This section reports the bulk modulus and shear modulus of 16 crystals that contain cadmium. The values were computed at the Stillinger-Weber level using LAMMPS.

| crystal | bulk modulus (GPa) | shear modulus (GPa) |
|---|---|---|
| Zn4CdSe2S3 (Cm) | 77 | 34.85 |
| Zn4Cd2TeSe2S3 (Cm) | 73 | 33.30 |
| Zn3CdHg2S6 (P1) | 70 | 25.13 |
| CdHg5S6 (P31m) | 67 | 26.72 |
| Zn2CdHg5Se4S4 (Amm2) | 64 | 25.71 |
| Zn3CdTe2Se2 (P-4m2) | 61 | 25.41 |
| Zn3CdTe3S (Pm) | 60 | 24.88 |
| Cd2SeS (I-42d) | 57 | 36.01 |
| ZnCd2HgSe4 (P3m1) | 56 | 26.72 |
| Zn3Cd3Te5Se (Cm) | 54 | 23.03 |
| Cd5TeSe3S (Pm) | 52 | 29.40 |
| Cd3HgTeSe3 (P3m1) | 49 | 24.34 |
| Zn3CdHgTe5 (Cc) | 48 | 18.78 |
| Cd5HgTe3Se3 (Cm) | 47 | 22.61 |
| Cd4HgTe5 (I-4) | 43 | 18.73 |
| HgCdTe2 (P-4m2) | 42 | 17.07 |

In general, the shear modulus rises with the bulk modulus, though not in every case. The tendency does not hold for Zn3CdHg2S6 and Cd2SeS: Zn3CdHg2S6 has the higher bulk modulus, 70 GPa against 57 GPa, but a lower shear modulus, 25.13 GPa against 36.01 GPa. The bulk modulus ranges from 42 GPa for HgCdTe2 to 77 GPa for Zn4CdSe2S3.